# Single layers: mean nearest-neighbour distance and band gap

We start from a table of 7 single layers. The columns give the mean nearest-neighbour distance and band gap, which were obtained from r2SCAN calculations run in the unnamed plane-wave code.

```
crystal         mean nearest-neighbour distance (Å)  band gap (eV)
TaMo3S8                                       2.412            0.0
TiTe2                                         2.775            0.0
Ta4MoS10                                      2.448            0.0
Ti2PtSe3S3                                    2.414            0.4
Zr3SeS5                                       2.577            1.3
Al3Ga5Te2Se2S4                                2.380            2.1
GaSe                                          2.451            2.5
```

The mean nearest-neighbour distance and the band gap do not seem to follow each other here in any clear way.